### Computed maximum shift of a host atom and defect formation energy in nitrogen interstitials in crystals that contain nitrogen

The table lists 10 nitrogen interstitials in crystals that contain nitrogen with their maximum shift of a host atom and defect formation energy, all calculated with PET-OMat-S in UPET.

```json
[
  {"crystal": "ZrHfN2", "crystal structure": "P4/mmm", "defect": "N interstitial, cell of 33 atoms", "max. shift of a host atom (Å)": 0.3, "defect formation energy (eV)": 2.843},
  {"crystal": "YGa2N3", "crystal structure": "P3m1", "defect": "N interstitial, cell of 25 atoms", "max. shift of a host atom (Å)": 0.4, "defect formation energy (eV)": 1.994},
  {"crystal": "YScGaN3", "crystal structure": "P3m1", "defect": "N interstitial, cell of 25 atoms", "max. shift of a host atom (Å)": 0.5, "defect formation energy (eV)": 2.820},
  {"crystal": "GaInN2", "crystal structure": "Cm", "defect": "N interstitial, cell of 37 atoms", "max. shift of a host atom (Å)": 0.6, "defect formation energy (eV)": 3.056},
  {"crystal": "Y2Sc3InN6", "crystal structure": "Cm", "defect": "N interstitial, cell of 25 atoms", "max. shift of a host atom (Å)": 0.6, "defect formation energy (eV)": 2.651},
  {"crystal": "TiCrN2", "crystal structure": "P4/mmm", "defect": "N interstitial, cell of 33 atoms", "max. shift of a host atom (Å)": 0.6, "defect formation energy (eV)": 2.265},
  {"crystal": "TiN", "crystal structure": "I4/mmm", "defect": "N interstitial, −1% biaxial strain in the (001) plane, cell of 33 atoms", "max. shift of a host atom (Å)": 0.6, "defect formation energy (eV)": 4.789},
  {"crystal": "ZrN", "crystal structure": "NiAs type", "defect": "N interstitial, cell of 37 atoms", "max. shift of a host atom (Å)": 0.7, "defect formation energy (eV)": 2.880},
  {"crystal": "Ga2InN3", "crystal structure": "P3m1", "defect": "N interstitial, cell of 25 atoms", "max. shift of a host atom (Å)": 0.8, "defect formation energy (eV)": 3.636},
  {"crystal": "In5BN6", "crystal structure": "Cm", "defect": "N interstitial, cell of 37 atoms", "max. shift of a host atom (Å)": 0.8, "defect formation energy (eV)": 1.985}
]
```

No crystal here has a defect formation energy above that of the N interstitial in TiN, which is 4.789 eV, and none has one below that of the N interstitial in In5BN6, which is 1.985 eV. Sorted by defect formation energy, the crystals show no clear pattern in their maximum shifts of a host atom. A similar defect formation energy does not mean a similar maximum shift of a host atom: the N interstitial in ZrHfN2 and the N interstitial in ZrN have defect formation energies of 2.843 eV and 2.880 eV but maximum shifts of a host atom of 0.3 Å and 0.7 Å.